We calculated the electron affinity, ionisation energy and minimum direct gap of 9 films that contain cadmium with PBE+D3, using VASP, and collected the results in the table below. Prior to these calculations, the structures were relaxed with PBEsol.

| crystal | crystal structure | film | electron affinity (eV) | ionisation energy (eV) | minimum direct gap (eV) |
|---|---|---|---|---|---|
| Li2CdSiO4(100) | C2/m | 19.2 Å | 0.93 | 2.7 | 2.0 |
| Ba2CdAs2(100) | Cmc2_1 | 9.1 Å | 2.86 | 3.4 | 0.5 |
| Cd5TeSe2S2(100) | I-4m2 | 8.6 Å | 4.21 | 5.3 | 1.1 |
| Zn2CdTe2Se(11-20) | P3m1 | 8.5 Å | 3.69 | 5.3 | 1.7 |
| In2CdSe4(101) | I-42m | 15.5 Å | 4.78 | 5.7 | 0.9 |
| Cd2HgSeS2(11-20) | P3m1 | 8.4 Å | 4.43 | 5.7 | 1.3 |
| Zn3CdO4(11-20) | P3m1 | 8.2 Å | 4.85 | 5.8 | 1.0 |
| Zn2CdHgS4(010) | Cm | 3.9 Å | 3.70 | 6.1 | 2.4 |
| CdSO4(100) | Pmn2_1 | 9.8 Å | 4.63 | 7.6 | 3.4 |

The largest electron affinity in the table was found for Zn3CdO4(11-20), at 4.85 eV, and the smallest for Li2CdSiO4(100), at 0.93 eV. Crystals with a higher ionisation energy mostly showed a larger electron affinity as well. Against this tendency, the ionisation energy of Zn2CdHgS4(010) (6.1 eV) exceeded that of In2CdSe4(101) (5.7 eV), while the electron affinity of Zn2CdHgS4(010), at 3.70 eV, was smaller than that of In2CdSe4(101), at 4.78 eV.